For 20 point defects in crystals that contain indium, the defect formation energy, maximum shift of a host atom and maximum gap near the Fermi level were calculated with LDA using VASP. The results are tabulated below.

| crystal | crystal structure | defect | defect formation energy (eV) | max. shift of a host atom (Å) | max. gap near the Fermi level (eV) |
|---|---|---|---|---|---|
| AlGa2InS6 | R3 | Li interstitial, cell of 31 atoms | -1.154 | 0.27 | 1.1 |
| Ga7InN8 | P3m1 | In-on-Ga antisite (site 7 of 7), cell of 48 atoms | 1.468 | 0.16 | 0.9 |
| InAlN2 | I-42d | O interstitial, cell of 33 atoms | 0.501 | 0.62 | 1.2 |
| GaInN2 | P3m1 | In-on-Ga antisite, cell of 36 atoms | 0.960 | 0.16 | 0.4 |
| InAlSb2 | P-4m2 | In-on-Al antisite, cell of 32 atoms | 0.108 | 0.11 | 0.5 |
| Al2Ga3InN6 | Cm | N vacancy (site 5 of 6), cell of 35 atoms | 3.921 | 0.38 | 1.9 |
| MgGaInO4 | R3m | In-on-Ga antisite, cell of 28 atoms | 1.511 | 0.13 | 2.1 |
| ScInCu2O4 | P-3m1 | Sc interstitial, cell of 33 atoms | -0.768 | 0.82 | 0.2 |
| AlGaIn2N4 | Pm | In interstitial, cell of 33 atoms | 7.384 | 1.89 | 0.7 |
| AlGa2In2As5 | Cm | As vacancy (next to 3 Ga and 1 In), cell of 29 atoms | 2.821 | 1.04 | 0.2 |
| InN | wurtzite | N vacancy, cell of 35 atoms | 1.961 | 0.08 | 0.9 |
| AlInS3 | P6_3/mmc | In interstitial, cell of 31 atoms | 2.183 | 1.24 | 0.3 |
| AlIn3O6 | R3 | In vacancy (site 3 of 3), cell of 39 atoms | 8.925 | 0.19 | 2.0 |
| AlGaIn4N6 | P3m1 | Ga-on-In antisite (site 4 of 4), cell of 36 atoms | -1.302 | 0.19 | 0.4 |
| AlIn6P7 | I-4m2 | P vacancy (site 3 of 4), cell of 27 atoms | 3.001 | 0.69 | 0.3 |
| Al3In2As3P2 | R3m | As-on-In antisite (next to 3 As and 1 P), cell of 30 atoms | 1.573 | 0.09 | 0.4 |
| ZnIn2S4 | – | In-on-Zn antisite, sheet, cell of 28 atoms | -0.368 | 0.22 | 0.5 |
| GaInAsP | R3m | Ga interstitial, +1.5% biaxial strain in the (0001) plane, cell of 29 atoms | 2.132 | 0.09 | 0.3 |
| Al2InN3 | Cm | N vacancy (site 1 of 6), cell of 35 atoms | 3.503 | 0.60 | 2.4 |
| InP | zinc blende | P-on-In antisite, cell of 32 atoms | 1.874 | 0.11 | 0.4 |

Comparing the maximum shift of a host atom with the defect formation energy gave no clear pattern for this set. The maximum shift of a host atom was largest for the In interstitial in AlGaIn2N4 (1.89 Å) and smallest for the N vacancy in InN (0.08 Å). Neutral defects only. Energies are for atoms exchanged with the pure elements.